## Calculated bulk modulus, volume per atom and band gap for crystals of space group Cm

The table lists the bulk modulus, volume per atom and band gap of 6 crystals of space group Cm, calculated with PBEsol in VASP 6.6.1.

```
crystal     bulk modulus (GPa)  volume per atom (Å³)  band gap (eV)
Al2Ga3AsP4                82.7                 20.73            1.3
Ga4SbAs2P                 65.0                 23.39            0.0
CsRb3Pd2C4                34.2                 26.50            1.5
In4SbAsP2                 55.9                 28.28            0.0
CaMg2CdSe4                43.0                 28.64            1.9
Mg4Te3Se                  38.5                 31.44            2.0
```

Take In4SbAsP2 (volume per atom 28.28 Å³, band gap 0.0 eV) and CaMg2CdSe4 (volume per atom 28.64 Å³, band gap 1.9 eV): nearly the same volume per atom, but clearly different band gap. On the whole, the band gap is larger where the volume per atom is larger. Compare In4SbAsP2 with Al2Ga3AsP4. The volume per atom of In4SbAsP2 is larger (28.28 Å³ against 20.73 Å³), while its band gap is smaller (0.0 eV against 1.3 eV). A mean band gap of 0.4 eV is found for the 3 crystals that contain phosphorus, and one of 1.8 eV for the others.

Compared with measurement, band gaps from PBEsol are usually too small.